Computed density and c/a ratio across crystals of space group R-3m

Below are 13 crystals of space group R-3m with their density and c/a ratio, as calculated using the unnamed plane-wave code with PBEsol.

| crystal | density (g/cm³) | c/a |
|---|---|---|
| As | 6.3 | 2.604 |
| Mo2N | 9.7 | 5.142 |
| CoCuTe2 | 8.5 | 5.029 |
| KTlS2 | 5.1 | 5.449 |
| P | 3.4 | 2.553 |
| CuCrO2 | 5.7 | 5.709 |
| MgO | 3.5 | 20.007 |
| Ni3Sn2S2 | 7.2 | 2.402 |
| Hf2Al4C5 | 6.8 | 12.286 |
| K2Sn2O3 | 4.1 | 2.340 |
| Bi | 10.7 | 2.522 |
| Sb | 7.2 | 2.511 |
| YAl3 | 3.7 | 3.438 |

At the top of the density range sits Bi with 10.7 g/cm³. At the bottom is P with 3.4 g/cm³. No clear relation between c/a ratio and density shows up in this table. Splitting the table, the 3 crystals that contain oxygen average 4.4 g/cm³ in density, while the remaining ones average 6.9 g/cm³. For P and Sb, c/a ratio is almost identical at 2.553 and 2.511, whereas density differs clearly, at 3.4 g/cm³ and 7.2 g/cm³.